## Computed volume per atom and density for crystals that contain strontium

Below are 14 crystals that contain strontium. The columns give their volume per atom and density. These values come from rigid-ion Morse calculations in LAMMPS. The column for mean atomic mass needs no calculation. It follows directly from the formula.

```
crystal               volume per atom (Å³)  mean atomic mass (u)  density (g/cm³)
Ba2SrO3 (P-3m1)                     19.451                    68              5.8
Ba3SrZr2O8 (Amm2)                   16.757                    58              5.7
BaSrZrSnO6 (P4/nmm)                 14.197                    53              6.2
Sr2SnO4 (Cmce)                      15.026                    51              5.7
SrSnO3 (I4/mcm)                     13.383                    51              6.3
Sr3ZrSn2O9 (P-3m1)                  13.766                    49              5.9
Sr2MgSn2O7 (P-42_1m)                17.641                    46              4.3
SrZrO3 (Pnma)                       14.027                    45              5.4
Sr7CaZr8O24 (Pm-3m)                 14.338                    44              5.1
Ba2SrTi3O9 (Cmmm)                   12.575                    43              5.7
Sr2ZrTiO6 (I4/m)                    13.099                    41              5.2
SrCaZr2O6 (Fm-3m)                   14.210                    41              4.7
SrZrFe2O6 (R32)                     11.373                    39              5.6
SrTiO3 (P4mm)                       12.072                    37              5.0
```

The mean atomic mass mostly grows with the density. A few crystals may break this pattern. SrZrFe2O6 and Sr2MgSn2O7 go against this tendency. SrZrFe2O6 has the higher density, 5.6 g/cm³ against 4.3 g/cm³. Yet its mean atomic mass is lower, 39 u against 46 u.

The atoms of Sr2MgSn2O7 are heavier than those of SrZrFe2O6. Yet Sr2MgSn2O7 is the less dense of the two. Its atoms take up more room, with 17.641 Å³ per atom against 11.373 Å³. Density is the mean atomic mass over the volume per atom. So the larger volume explains the result. Of all crystals here, SrSnO3 has the highest density. Its value is 6.3 g/cm³. The lowest density is that of Sr2MgSn2O7, at 4.3 g/cm³.